# Density of states near the Fermi level and Fermi velocity for a set of crystals of space group P4/mmm

For 18 crystals of space group P4/mmm, the table gives the density of states near the Fermi level and Fermi velocity. These are calculated values, obtained with PBE in FLEUR. The crystal structures were relaxed beforehand with PBEsol, a different method from the one used for the values here. Keep in mind that the mean atomic mass is simply worked out from the formula and is not an output of the calculations.

```
crystal,mean atomic mass (u),DOS within 0.2 eV of the Fermi level (states/eV per atom),mean Fermi velocity (×10⁵ m/s)
AlCuAg2,77,0.285,11.0
LiAl,17,0.259,10.9
HfTaN2,97,0.379,9.7
RbBi,147,0.393,9.7
AlBiN2,66,0.192,7.5
TaNbW2,160,0.648,7.0
TaRhIr2,167,0.392,6.1
AuPt,196,0.798,5.2
ZrMoN2,54,0.634,5.0
NiWSi2,75,0.456,4.8
CuPbO2,76,0.323,4.8
TiAl,37,0.886,3.8
Mn2ZnAl,51,0.678,3.7
RuMoN2,56,0.870,3.3
TiCdPd2,93,0.821,3.2
NiPt,127,1.470,3.2
FeNi3,58,1.189,2.7
AlCo2Ag,63,1.166,1.9
```

Of all entries, AlCuAg2 has the highest Fermi velocity (11.0 ×10⁵ m/s) and AlCo2Ag has the lowest Fermi velocity (1.9 ×10⁵ m/s). There is a general tendency for a higher Fermi velocity to go with a lower density of states near the Fermi level. Do not expect it to hold for every pair.

A case that breaks the pattern is TaNbW2. Its Fermi velocity of 7.0 ×10⁵ m/s is higher than the 4.8 ×10⁵ m/s of CuPbO2, and yet its density of states near the Fermi level, at 0.648 states/eV per atom, is higher than the 0.323 states/eV per atom of CuPbO2. For the 3 entries that contain nickel, the Fermi velocity averages 3.6 ×10⁵ m/s. For all other entries the average is 6.2 ×10⁵ m/s.